This table holds calculated values of mean nearest-neighbour distance, minimum direct gap and density for 8 crystals that contain nitrogen. The calculations used LDA and were run in CP2K.

```json
[
  {"crystal": "AlIn3N4", "structure": "Cm", "mean nearest-neighbour distance (Å)": 2.01, "minimum direct gap (eV)": 0.47, "density (g/cm³)": 6.389},
  {"crystal": "Y6ScGaN8", "structure": "C2/m", "mean nearest-neighbour distance (Å)": 2.32, "minimum direct gap (eV)": 0.49, "density (g/cm³)": 6.058},
  {"crystal": "ScAlN2", "structure": "R3m", "mean nearest-neighbour distance (Å)": 1.93, "minimum direct gap (eV)": 3.10, "density (g/cm³)": 3.452},
  {"crystal": "CdCN2", "structure": "I-42d", "mean nearest-neighbour distance (Å)": 1.46, "minimum direct gap (eV)": 2.84, "density (g/cm³)": 3.968},
  {"crystal": "MgZnBrN", "structure": "R3m", "mean nearest-neighbour distance (Å)": 2.28, "minimum direct gap (eV)": 1.24, "density (g/cm³)": 5.265},
  {"crystal": "Sc2Al2GaN5", "structure": "R-3m", "mean nearest-neighbour distance (Å)": 2.10, "minimum direct gap (eV)": 1.46, "density (g/cm³)": 4.985},
  {"crystal": "Y2Sc3InN6", "structure": "C2/m", "mean nearest-neighbour distance (Å)": 2.24, "minimum direct gap (eV)": 1.22, "density (g/cm³)": 5.824},
  {"crystal": "GaB5N6", "structure": "P-62m", "mean nearest-neighbour distance (Å)": 1.48, "minimum direct gap (eV)": 3.74, "density (g/cm³)": 3.050}
]
```

As the density grows, the mean nearest-neighbour distance tends to grow with it, though not in every case. AlIn3N4 and MgZnBrN go against this tendency. AlIn3N4 has the higher density (6.389 g/cm³ against 5.265 g/cm³), yet its mean nearest-neighbour distance, 2.01 Å, is smaller than that of MgZnBrN, 2.28 Å. The mean nearest-neighbour distance is largest for Y6ScGaN8 at 2.32 Å and smallest for CdCN2 at 1.46 Å.